Volume per atom and lattice parameter c calculated for crystals of space group R-3m that contain sulfur

Here we turn to 8 crystals of space group R-3m that contain sulfur, whose volume per atom and lattice parameter c were calculated with PW91. All calculations were made in GPAW 26.7.0, and the table below sets out the results.

```
crystal  volume per atom (Å³)    c (Å)
Pb2TeS                   30.7  21.7130
Sn2TeS                   28.5  21.0734
KBiS2                    27.8  22.3052
BaMgS2                   24.9  20.3032
AgBiS2                   22.5  19.0608
SrMgS2                   22.5  19.5535
ZnPbS2                   21.3  19.5511
NaCrS2                   18.1  19.4410
```

- A larger lattice parameter c mostly goes together with a larger volume per atom in this table, although some crystals depart from this.
- Exceptions exist, and ZnPbS2 and AgBiS2 provide one. Although ZnPbS2 has the larger lattice parameter c of the two, 19.5511 Å against 19.0608 Å, its volume per atom of 21.3 Å³ is smaller than that of AgBiS2, 22.5 Å³.
- Of all the crystals in the table, Pb2TeS has the largest volume per atom, 30.7 Å³, and NaCrS2 the smallest, 18.1 Å³.